Here we compare 11 point defects in crystals that contain titanium by their density of states near the Fermi level and distance to the site's neighbours. The values are not measured but calculated, with PBE in VASP.

| crystal | crystal structure | defect | DOS within 0.4 eV of the Fermi level (states/eV per atom) | mean distance to neighbours (Å) |
|---|---|---|---|---|
| TiC | P6_3/mmc | P-doped, cell of 32 atoms | 0.19 | 2.30 |
| HfTiBN | R3m | Na-doped, cell of 28 atoms | 0.31 | 2.37 |
| Ti4NbN5 | R-3m | 6.67% O | 0.43 | 2.24 |
| TiTaSi2C4 | P3m1 | Pb-doped, cell of 32 atoms | 0.23 | 2.24 |
| HfTiH4 | R-3m | 25% Zr | 0.40 | 2.04 |
| LiTiO2 | P4/mmm | F-doped, cell of 32 atoms | 0.34 | 2.18 |
| Ti2AlGa | Pmmm | 6.25% Ta, +1% biaxial strain in the (001) plane | 0.80 | 2.85 |
| Ti2O | CdI2 type | 12.5% V | 0.50 | 2.14 |
| HfTi3N4 | P4/mmm | 25% C | 0.35 | 2.14 |
| Ti5NbN6 | P-3m1 | 4.17% C | 0.43 | 2.12 |
| TiRu | CsCl type | 25% Zn | 0.64 | 2.65 |

Ordering the crystals by density of states near the Fermi level does not bring any evident order to their distance to the site's neighbours. Looking down the column for distance to the site's neighbours, we find the largest value for Ti2AlGa with 6.25% Ta (2.85 Å) and the smallest for HfTiH4 with 25% Zr (2.04 Å).